Table: change in volume per atom, distance to the site's neighbours and maximum gap near the Fermi level for point defects in crystals that contain arsenic

The table below lists the change in volume per atom, distance to the site's neighbours and maximum gap near the Fermi level of 9 point defects in crystals that contain arsenic, which I calculated with r2SCAN+D3(BJ) in VASP.

```
crystal,crystal structure,defect,change in volume (%),mean distance to neighbours (Å),max. gap near the Fermi level (eV)
TiZnAs2S8,C2,6.25% P,3.3,2.09,1.20
B3SbAs2,P3m1,"Te-doped, cell of 24 atoms",2.4,2.26,0.83
Ga5SbAs4,R3m,"Zn-doped, cell of 30 atoms",-0.5,2.44,0.32
Sn2AsPCl2,Pm,25% S,0.5,2.56,1.61
As2S3,C2/m,8.33% Sn,0.6,2.63,0.89
GaIn2AsP2,P3m1,"Pb-doped, cell of 36 atoms",1.4,2.69,0.31
Sb2AsS2,C2/m,"Bi-doped, cell of 30 atoms",2.5,2.86,0.33
Bi4As2Se3,P-3m1,"Sn-doped, cell of 36 atoms",-0.1,3.04,0.48
As2Te3,R-3m,"S-doped, cell of 35 atoms",1.2,3.15,0.42
```

Knowing the change in volume per atom of a crystal in this table tells us little about its distance to the site's neighbours. The mean change in volume per atom is 2.1 % for the 3 crystals that contain sulfur and 0.8 % for all others. The change in volume per atom ranges from −0.5 % for Zn-doped Ga5SbAs4 up to 3.3 % for TiZnAs2S8 with 6.25% P.